A table of minimum direct gaps for crystals that contain oxygen

Listed in the table are the minimum direct gaps of 14 crystals that contain oxygen, computed with PBEsol using the Quantum ESPRESSO code. Keep in mind that a different method, PBE, was used to relax the crystal structures before these calculations were done. Do not mistake the mean atomic mass for a computed property, because it comes straight from the formula of each crystal.

| crystal | structure | minimum direct gap (eV) | mean atomic mass (u) |
|---|---|---|---|
| SnO2 | P6_222 | 1.823 | 50.24 |
| TaSbO5 | I4mm | 1.834 | 54.67 |
| ZrTiO4 | Cmmm | 2.184 | 33.85 |
| K2TaNbO6 | P4mm | 2.372 | 44.80 |
| Li2TaNbO6 | R-3 | 2.924 | 38.37 |
| Mg3ZnO4 | P2_1/m | 3.127 | 25.29 |
| ZrSiO4 | I-4m2 | 3.436 | 30.55 |
| SrSnB2O6 | R-3 | 4.005 | 32.39 |
| LaZrTaO6 | P312 | 4.182 | 56.34 |
| Zr3HfO8 | Pmm2 | 4.184 | 48.35 |
| LaNbO4 | I4_1/a | 4.199 | 49.30 |
| CsReO4 | I4_1/amd | 4.202 | 63.85 |
| HfSi3O8 | P2 | 4.761 | 32.56 |
| MgHf2O5 | Cmcm | 4.773 | 57.66 |

Of all the crystals in the table, MgHf2O5 has the largest minimum direct gap, at 4.773 eV, and SnO2 the smallest minimum direct gap, at 1.823 eV. There is no obvious tendency connecting minimum direct gap and mean atomic mass in this table, so one cannot be used to guess the other. The 3 crystals that contain hafnium have a mean minimum direct gap of 4.573 eV, while the rest average 3.117 eV. The minimum direct gap of HfSi3O8, 4.761 eV, is close to the 4.773 eV of MgHf2O5, but the two crystals are clearly apart in mean atomic mass, with 32.56 u and 57.66 u.

It should be kept in mind that these calculations cannot show whether each crystal can be made. Some exist only on paper.